Below: elastic constant C33 and longitudinal speed of sound for 12 crystals of space group P3m1 that contain sulfur, as calculated with SevenNet-0 in SevenNet.

```
crystal     C33 (GPa)  longitudinal speed of sound (km/s)
Cd8Te4Se3S      58.93                                3.03
ZnBeS2         154.63                                6.11
Be7HgTe2S6     138.55                                4.91
CdCu3S4        105.46                                4.43
Zn4TeSe2S       95.71                                4.04
Be3HgSe2S2     134.16                                4.42
Zn6TeSeS4      106.37                                4.54
Cd7HgTe2S6      72.38                                3.42
MgCdSeS         79.53                                4.02
Mn3TeS2         80.27                                4.40
Cd3HgSeS3       77.86                                3.51
Zn3TeSeS        97.00                                4.05
```

The table showed a tendency for the longitudinal speed of sound to be higher in crystals whose elastic constant C33 was higher. Zn4TeSe2S and Mn3TeS2 were one exception. Although Zn4TeSe2S had the higher elastic constant C33 (95.71 GPa, against 80.27 GPa for Mn3TeS2), its longitudinal speed of sound of 4.04 km/s was lower than the 4.40 km/s of Mn3TeS2. ZnBeS2 came out with the highest longitudinal speed of sound (6.11 km/s), while Cd8Te4Se3S had the lowest longitudinal speed of sound (3.03 km/s).

Not all of these crystals have necessarily been made. Some exist only on paper, and the calculations did not decide the question.